Calculations with r2SCAN in VASP supplied the band gap, effective electron mass and density of the 12 crystals that contain oxygen shown in the table. The mean atomic mass is not a calculated result but follows directly from the chemical formula.

| crystal | structure | band gap (eV) | electron mass (mₑ) | density (g/cm³) | mean atomic mass (u) |
|---|---|---|---|---|---|
| HgPb2B2O6 | R-3m | 2.079 | 0.416 | 8.259 | 66.60 |
| SrTiPb2O6 | P4mm | 1.020 | 0.291 | 7.576 | 64.59 |
| HfSnO4 | P4/nbm | 3.684 | 0.426 | 9.033 | 60.20 |
| ZnIn4CdO8 | F-43m | 1.673 | 0.203 | 6.762 | 54.65 |
| HfGeO4 | I-4m2 | 3.588 | 0.519 | 7.141 | 52.52 |
| Ga2Cd3SnO8 | Cm | 0.609 | 0.188 | 6.714 | 51.67 |
| SnO2 | C2/c | 1.770 | 0.297 | 5.152 | 50.24 |
| Mg3Hf2O7 | Cmc2_1 | 5.310 | 0.456 | 6.724 | 45.16 |
| Ge2SnS2O4 | P1 | 2.231 | 0.366 | 4.048 | 43.57 |
| Al3In3WO12 | R3 | 3.468 | 0.390 | 6.383 | 42.17 |
| BaSrTi2O6 | R3m | 2.480 | 0.817 | 5.544 | 41.67 |
| CdCO3 | Pnma | 3.386 | 0.592 | 4.803 | 34.48 |

Of all entries, the highest density belongs to HfSnO4 (9.033 g/cm³) and the lowest density to Ge2SnS2O4 (4.048 g/cm³). The density and the mean atomic mass tend to rise together in this table.

Take Al3In3WO12 and SnO2. The density of Al3In3WO12 is higher, 6.383 g/cm³ against 5.152 g/cm³, but its mean atomic mass, 42.17 u, is lower than that of SnO2, 50.24 u. Density is mean atomic mass divided by volume per atom, so the larger volume per atom of SnO2, 16.19 Å³ against 10.97 Å³ for Al3In3WO12, makes it the less dense of the two despite its heavier atoms. Likewise, BaSrTi2O6 and Ge2SnS2O4 do not follow the pattern. With 5.544 g/cm³, BaSrTi2O6 has the higher density of the two, compared with 4.048 g/cm³ for Ge2SnS2O4, yet the mean atomic mass of BaSrTi2O6 (41.67 u) is lower than that of Ge2SnS2O4 (43.57 u). The lower density of Ge2SnS2O4 compared with BaSrTi2O6 follows entirely from its larger volume per atom, 17.87 Å³ against 12.48 Å³, which outweighs its heavier atoms.